## Table of densities for crystals of space group I4/mmm that contain hafnium

This table gives calculated densities for 11 crystals of space group I4/mmm that contain hafnium. The method is PBE, and the program is the unnamed code. Mean atomic masses are given by the formula of each crystal and are not results of the calculations.

<table>
<tr><th>crystal</th><th>density (g/cm³)</th><th>mean atomic mass (u)</th></tr>
<tr><td>Y2HfF</td><td>6.3</td><td>93.83</td></tr>
<tr><td>HfSi2O6</td><td>6.7</td><td>36.74</td></tr>
<tr><td>HfH2</td><td>11.4</td><td>60.17</td></tr>
<tr><td>HfAg2Sn2</td><td>9.2</td><td>126.33</td></tr>
<tr><td>CeHf3O8</td><td>9.6</td><td>66.97</td></tr>
<tr><td>Hf2SnTe2</td><td>8.7</td><td>146.18</td></tr>
<tr><td>Hf</td><td>13.1</td><td>178.49</td></tr>
<tr><td>YHf2</td><td>9.6</td><td>148.63</td></tr>
<tr><td>Hf3Te</td><td>12.4</td><td>165.77</td></tr>
<tr><td>HfH8</td><td>6.2</td><td>20.73</td></tr>
<tr><td>HfAl3N4</td><td>6.8</td><td>39.43</td></tr>
</table>

Of all entries, Hf shows the highest density and HfH8 the lowest density. Crystals with a higher mean atomic mass mostly have a higher density as well. Compare Hf2SnTe2 with HfH2: a higher mean atomic mass for Hf2SnTe2 (146.18 u against 60.17 u) comes with a lower density (8.7 g/cm³ against 11.4 g/cm³). Why is Hf2SnTe2 the less dense crystal despite its heavier atoms? Its atoms take up more room, 27.9 Å³ per atom compared with 8.8 Å³ for HfH2. Since density is mean atomic mass divided by volume per atom, this accounts for the difference.